**Calculated volume per atom, formation energy and density of crystals that contain aluminium**

We computed the volume per atom, formation energy and density of 16 crystals that contain aluminium with SevenNet-0 in SevenNet. The values are listed below. The column with the mean atomic mass contains no calculated values. These follow from the formula of each crystal.

| crystal | structure | volume per atom (Å³) | mean atomic mass (u) | formation energy (eV/atom) | density (g/cm³) |
|---|---|---|---|---|---|
| MgZrAl2O6 | Imm2 | 9.769 | 26.5 | -2.981 | 4.5 |
| Al2InBN4 | Cm | 10.613 | 29.5 | -0.683 | 4.6 |
| Al5Ga3N8 | P3m1 | 11.028 | 28.5 | -1.104 | 4.3 |
| Ga3AlN4 | Cm | 11.441 | 36.5 | -0.754 | 5.3 |
| Al4C3 | R-3m | 11.675 | 20.6 | -0.152 | 2.9 |
| Al5Co2Ru3 | P2/m | 12.925 | 55.6 | -0.680 | 7.1 |
| Al3CoRh2 | P-3m1 | 13.021 | 57.6 | -0.946 | 7.3 |
| Al5Co3Cu4 | Cmm2 | 13.269 | 47.2 | -0.057 | 5.9 |
| TaMnAlCo | F-43m | 13.345 | 80.5 | -0.432 | 10.0 |
| Ti2AlC | P6_3/mmc | 13.961 | 33.7 | -0.781 | 4.0 |
| AlGa2InPN3 | Pm | 14.573 | 44.3 | -0.271 | 5.0 |
| Al5Ni | Cmmm | 15.031 | 32.3 | -0.139 | 3.6 |
| TaAlS4 | Cmmm | 19.904 | 56.0 | -0.877 | 4.7 |
| Al3InAs2P2 | Pm | 23.348 | 50.9 | -0.478 | 3.6 |
| Al2Ga3InAs6 | P3m1 | 24.648 | 69.0 | -0.368 | 4.6 |
| Al5GaSb6 | P3m1 | 30.230 | 77.9 | -0.179 | 4.3 |

Looking down the table, one sees that the mean atomic mass mostly follows the volume per atom: crystals with a larger volume per atom usually have a higher mean atomic mass. A comparison of Al5Ni with Al5Co2Ru3 runs against this tendency: Al5Ni has a larger volume per atom (15.031 Å³ against 12.925 Å³), and yet its mean atomic mass, 32.3 u, is lower than the 55.6 u of Al5Co2Ru3. Al5Co3Cu4 and TaMnAlCo have nearly the same volume per atom (13.269 Å³ and 13.345 Å³), but their mean atomic mass differs clearly: 47.2 u for Al5Co3Cu4 and 80.5 u for TaMnAlCo.